Each row gives the maximum shift of a host atom and outward shift of the neighbours of one of 9 point defects in crystals that contain arsenic, as calculated with PET-OMat-S in UPET.

\begin{tabular}{lrrrr}
\hline
crystal & crystal structure & defect & max. shift of a host atom (Å) & mean outward shift of neighbours (Å) \\
\hline
Al3B3AsP5 & Pmm2 & P vacancy (site 2 of 3), cell of 23 atoms & 0.46 & 0.46 \\
In2AsP & R3m & As-on-In antisite (next to 4 As), cell of 32 atoms & 0.06 & -0.04 \\
Al5As4P & R3m & As vacancy (site 1 of 4), cell of 39 atoms & 0.32 & -0.16 \\
Ga2AsP & R3m & As-on-Ga antisite (next to 3 As and 1 P), cell of 28 atoms & 0.16 & 0.12 \\
Al2InAsP2 & P3m1 & P vacancy (next to 3 Al and 1 In), cell of 23 atoms & 0.90 & -0.11 \\
InAs & zinc blende & In vacancy, cell of 31 atoms & 0.28 & -0.28 \\
AlFeAs2O6 & R3m & As-on-Fe antisite, cell of 40 atoms & 0.11 & 0.05 \\
NiRhAs & P4/nmm & As-on-Rh antisite, cell of 24 atoms & 0.14 & 0.04 \\
GaInAs2 & R3m & As vacancy (next to 1 Ga and 3 In), cell of 27 atoms & 0.45 & -0.20 \\
\hline
\end{tabular}

Sorting by outward shift of the neighbours gives no recognisable order in maximum shift of a host atom. For the 4 crystals that contain aluminium, the mean maximum shift of a host atom is 0.45 Å, against 0.22 Å for the others. The largest maximum shift of a host atom in the table belongs to the P vacancy in Al2InAsP2 (0.90 Å), the smallest to the As-on-In antisite in In2AsP (0.06 Å).